# Crystals of space group Pm: density, volume per atom and lattice parameter b

Here is a table of 15 crystals of space group Pm with their density, volume per atom and lattice parameter b, all calculated with r2SCAN+D3(BJ) in VASP.

| crystal | density (g/cm³) | volume per atom (Å³) | b (Å) |
|---|---|---|---|
| W4TeSe7 | 9.25 | 21.19 | 3.3277 |
| PtW2MoTe8 | 8.98 | 25.88 | 3.6047 |
| WAsBr | 8.84 | 21.20 | 3.2781 |
| TaPtTe2Se2 | 8.84 | 24.71 | 3.6853 |
| NbW3Te5Se3 | 8.73 | 24.08 | 3.4102 |
| WMo3Te5Se3 | 7.81 | 23.85 | 3.4150 |
| WMo3Se8 | 7.27 | 21.00 | 3.2960 |
| In2Bi2Te5S | 6.94 | 31.52 | 4.2499 |
| Hf2WMoSe3S5 | 6.86 | 20.85 | 3.3599 |
| PtMoSeS3 | 6.79 | 18.99 | 3.2958 |
| Nb2WMoSe4S4 | 6.30 | 19.98 | 3.3239 |
| Hf2Sn2Te5S3 | 6.28 | 29.29 | 3.8233 |
| Hf2Sn2Se5S3 | 6.05 | 24.83 | 3.7237 |
| Ga3AlN4 | 5.47 | 11.08 | 3.1598 |
| Ga3In5Se5S3 | 4.99 | 26.50 | 3.8486 |

The largest lattice parameter b in the table belongs to In2Bi2Te5S (4.2499 Å), and the smallest to Ga3AlN4 (3.1598 Å). On the whole, the volume per atom rises along with the lattice parameter b: where the lattice parameter b is larger, the volume per atom is usually larger too. Hf2WMoSe3S5 and WAsBr are a case where the trend breaks. Although Hf2WMoSe3S5 has the larger lattice parameter b, at 3.3599 Å versus 3.2781 Å, its volume per atom is smaller, at 20.85 Å³ versus 21.20 Å³. Averaged over the 8 entries that contain tungsten, the lattice parameter b is 3.3769 Å, compared with 3.6838 Å for the remaining ones.